# Computed formation energy and volume per atom for crystals of three elements

The table below lists the formation energy and volume per atom of 20 crystals of three elements, which I calculated with HSE06 in the unnamed code.

| crystal | structure | formation energy (eV/atom) | volume per atom (Å³) |
|---|---|---|---|
| HgZnTe2 | P3m1 | -0.427 | 32.1 |
| Y3Sb2S | P-3m1 | -1.638 | 26.6 |
| InRu2Pb3 | Fmmm | 0.284 | 22.9 |
| SrIrGe3 | I4mm | -0.578 | 20.2 |
| CaCu2Se2 | P-3m1 | -1.038 | 19.9 |
| AlCuS2 | I-42d | -0.991 | 18.7 |
| HfTaGe | I4/mmm | -0.674 | 18.3 |
| Sc2AlSi2 | Immm | -0.756 | 17.4 |
| Ba3GaO5 | I4/mcm | -2.237 | 17.1 |
| AuPd2Sn | Heusler | -0.520 | 16.8 |
| CaPb3F8 | Pm-3m | -2.803 | 16.6 |
| CuPd2Sn | Pmmm | -0.485 | 15.5 |
| Nb2VNi | Ama2 | -0.023 | 14.9 |
| Ti3Ru2W | P4/mmm | -0.626 | 14.8 |
| Y3InO6 | R3 | -3.154 | 14.0 |
| Al2CuRu3 | P4/mmm | -0.309 | 13.0 |
| GaFeCo2 | Heusler | -0.322 | 12.0 |
| Cu2GeO3 | Cm | -0.828 | 11.6 |
| NiCuO2 | I4_122 | -0.786 | 10.3 |
| TiZnO3 | R3c | -2.510 | 10.2 |

Within this set, the formation energy and the volume per atom vary without any evident connection. HgZnTe2 has the largest volume per atom in the table, at 32.1 Å³, while the smallest volume per atom, 10.2 Å³, belongs to TiZnO3.